# Crystals of space group Cmc2_1, volume per atom and transverse speed of sound

Calculated with MACE-MPA-0 in MACE 0.3.16, the volume per atom and transverse speed of sound of 9 crystals of space group Cmc2_1 are listed here.

```
crystal      volume per atom (Å³)  transverse speed of sound (km/s)
RbKTe3                     42.704                               1.2
MgZnCdTeSe2                29.005                               2.0
Ca2YInSe5                  26.614                               1.9
Na2GeS3                    25.660                               2.2
Ti2N2O                     16.856                               3.1
Ge2N2O                     14.156                               3.4
Sc2NbO5                    13.429                               3.5
Ge3N2O3                    11.297                               3.5
Si3N2O3                     9.412                               5.4
```

Where the transverse speed of sound is higher, the volume per atom is mostly smaller. An exception is MgZnCdTeSe2. Its transverse speed of sound, 2.0 km/s, is higher than that of Ca2YInSe5, 1.9 km/s, but its volume per atom, 29.005 Å³, is larger than the 26.614 Å³ of Ca2YInSe5. Split by whether they contain oxygen, the crystals give mean volumes per atom of 13.030 Å³ for the 5 that do and 30.996 Å³ for the others. Volume per atom ranges from 9.412 Å³ for Si3N2O3 to 42.704 Å³ for RbKTe3.